## Heat capacity at 300 K, elastic constant C44 and estimated Vickers hardness for a set of crystals of space group R3m that contain arsenic

Below are the heat capacity at 300 K, elastic constant C44 and estimated Vickers hardness of 14 crystals of space group R3m that contain arsenic. The values are results of PET-OMAD-S calculations carried out with UPET 0.3.1.

<table>
<tr><th>crystal</th><th>isobaric heat capacity at 300 K (J/(K·mol of atoms))</th><th>C44 (GPa)</th><th>estimated Vickers hardness (GPa)</th></tr>
<tr><td>B2SbAs</td><td>18.3</td><td>76</td><td>12.5</td></tr>
<tr><td>AlBAs2</td><td>20.6</td><td>45</td><td>7.5</td></tr>
<tr><td>Al4AsP3</td><td>21.1</td><td>36</td><td>6.2</td></tr>
<tr><td>GaBAs2</td><td>21.3</td><td>48</td><td>8.1</td></tr>
<tr><td>Al3BAs4</td><td>21.5</td><td>36</td><td>6.1</td></tr>
<tr><td>Al4SbAs2P</td><td>22.1</td><td>30</td><td>5.0</td></tr>
<tr><td>Al3GaAs3P</td><td>22.2</td><td>32</td><td>5.6</td></tr>
<tr><td>Al3InAs4</td><td>22.7</td><td>28</td><td>4.8</td></tr>
<tr><td>Ga3AlAs4</td><td>23.1</td><td>32</td><td>5.6</td></tr>
<tr><td>Ga4SbAs2P</td><td>23.3</td><td>32</td><td>5.3</td></tr>
<tr><td>In2AsP</td><td>23.3</td><td>24</td><td>4.2</td></tr>
<tr><td>GaIn3As3P</td><td>23.6</td><td>24</td><td>4.1</td></tr>
<tr><td>GaInAs2</td><td>23.7</td><td>25</td><td>4.4</td></tr>
<tr><td>In4SbAs2P</td><td>23.7</td><td>21</td><td>3.6</td></tr>
</table>

The heat capacity at 300 K and the estimated Vickers hardness tend to change in opposite directions: crystals with a higher heat capacity at 300 K mostly have a lower estimated Vickers hardness. The trend is broken by Ga3AlAs4 and Al4SbAs2P. With 23.1 J/(K·mol of atoms), Ga3AlAs4 has a higher heat capacity at 300 K than Al4SbAs2P with 22.1 J/(K·mol of atoms), but the estimated Vickers hardness of Ga3AlAs4 (5.6 GPa) is higher than that of Al4SbAs2P (5.0 GPa). For Al4SbAs2P 22.1 J/(K·mol of atoms), Ga4SbAs2P 23.3 J/(K·mol of atoms), In4SbAs2P 23.7 J/(K·mol of atoms), where only one element changes down its group, the heat capacity at 300 K becomes larger at every step.